### Crystals of three elements: density and volume per atom

For 14 crystals of three elements, the density and volume per atom were calculated at the PBEsol+D3 level using SIESTA. The results are collected in the following table. The mean atomic mass column is derived from the formula of each crystal, not calculated.

| crystal | structure | density (g/cm³) | volume per atom (Å³) | mean atomic mass (u) |
|---|---|---|---|---|
| GaIn3Te4 | P3m1 | 5.8 | 33.03 | 116 |
| ZnBi2Se4 | R-3m | 7.7 | 24.78 | 114 |
| In2TeSe | P6_3mc | 5.7 | 31.72 | 109 |
| GaTlSe2 | I4/mcm | 7.1 | 25.12 | 108 |
| Ga5Sb4P | I-4 | 5.4 | 26.55 | 87 |
| BaCd2P2 | P-3m1 | 5.8 | 24.18 | 85 |
| LiCdAs | half-Heusler | 5.4 | 19.78 | 65 |
| ZnIn2O4 | spinel | 6.7 | 12.74 | 51 |
| K3BrCl2 | P-3m1 | 2.3 | 31.91 | 45 |
| InAlN2 | R3m | 5.5 | 12.85 | 42 |
| Mg6SiGe2 | Immm | 2.8 | 21.14 | 35 |
| MgZn2O3 | Imm2 | 4.8 | 11.77 | 34 |
| CuPN2 | I-42d | 5.4 | 9.46 | 31 |
| KHS | P2_1/m | 1.8 | 21.65 | 24 |

A larger volume per atom mostly goes with a higher mean atomic mass in this table. An exception: K3BrCl2 has a larger volume per atom than ZnBi2Se4 (31.91 Å³ and 24.78 Å³), but the mean atomic mass of K3BrCl2, 45 u, is lower than that of ZnBi2Se4, 114 u. The volume per atom is largest for GaIn3Te4 and smallest for CuPN2, at 33.03 Å³ and 9.46 Å³ respectively.